**Calculated outward shift of the neighbours, defect formation energy and maximum shift of a host atom for point defects in crystals that contain oxygen**

Below are 19 point defects in crystals that contain oxygen. Their outward shift of the neighbours, defect formation energy and maximum shift of a host atom come from PBEsol calculations carried out in VASP.

```
crystal     crystal structure                                                                        defect  mean outward shift of neighbours (Å)  defect formation energy (eV)  max. shift of a host atom (Å)
NaCrO2                   C2/m                                           Na-on-Cr antisite, cell of 32 atoms                                  0.18                           1.6                           0.21
ZnWO4                    P2/c                                            W-on-Zn antisite, cell of 24 atoms                                 -0.09                           2.0                           0.14
Mg2SiO4                spinel                                                  Mg vacancy, cell of 27 atoms                                  0.09                           8.3                           0.14
CrHO2                      Cm                                                  Cr vacancy, cell of 31 atoms                                  0.16                           3.9                           0.23
Si4SeN4O                   Cm                                    Si vacancy (4-fold site), cell of 29 atoms                                  0.14                          12.4                           0.38
Cu7AgO4                  R-3m                                    Cu vacancy (site 3 of 3), cell of 23 atoms                                 -0.13                           0.5                           0.21
Ba2SrWO6                  R-3                                                  Ba vacancy, cell of 29 atoms                                  0.17                           8.6                           0.24
GeSnO4                 Pmn2_1                                                  Ge vacancy, cell of 23 atoms                                  0.13                          11.6                           0.31
Zn2GeSnO6                  R3                                                  Sn vacancy, cell of 39 atoms                                  0.13                           9.3                           0.48
MgZn5O6                    R3                                     O vacancy (site 3 of 4), cell of 23 atoms                                 -0.14                           4.4                           0.20
MgO                  P4_2/mnm                                                  Mg vacancy, cell of 31 atoms                                  0.23                           8.9                           0.33
LiAlO2               P4_12_12                                           Li-on-Al antisite, cell of 32 atoms                                  0.14                           8.1                           0.20
NaLiTaNbO6                 R3                                                  Nb vacancy, cell of 39 atoms                                  0.31                          17.2                           0.55
TiSi3O8                  Cmmm                                     O vacancy (site 3 of 3), cell of 23 atoms                                  0.03                           6.2                           0.11
MgZnCdO3                   Cm  Mg-on-Zn antisite, +1% biaxial strain in the (11-20) plane, cell of 24 atoms                                 -0.02                          -2.8                           0.03
Na2SeO3                  P321                                    Na vacancy (site 1 of 3), cell of 35 atoms                                  0.42                           3.8                           0.48
K3TaO8                  I-42m                                     K vacancy (4-fold site), cell of 23 atoms                                  0.03                           4.0                           0.12
Ba2TiMnO6               Fm-3m                                                   O vacancy, cell of 29 atoms                                  0.11                           3.5                           0.17
TaInO4                   P2/c                                           In-on-Ta antisite, cell of 24 atoms                                  0.13                           9.2                           0.21
```

Comparing any two crystals, the one with the larger maximum shift of a host atom usually has the larger outward shift of the neighbours too. The tendency does not hold for the Sn vacancy in Zn2GeSnO6 and the Na-on-Cr antisite in NaCrO2. Although the Sn vacancy in Zn2GeSnO6 has the larger maximum shift of a host atom, 0.48 Å compared with 0.21 Å, its outward shift of the neighbours of 0.13 Å is smaller than the 0.18 Å of the Na-on-Cr antisite in NaCrO2.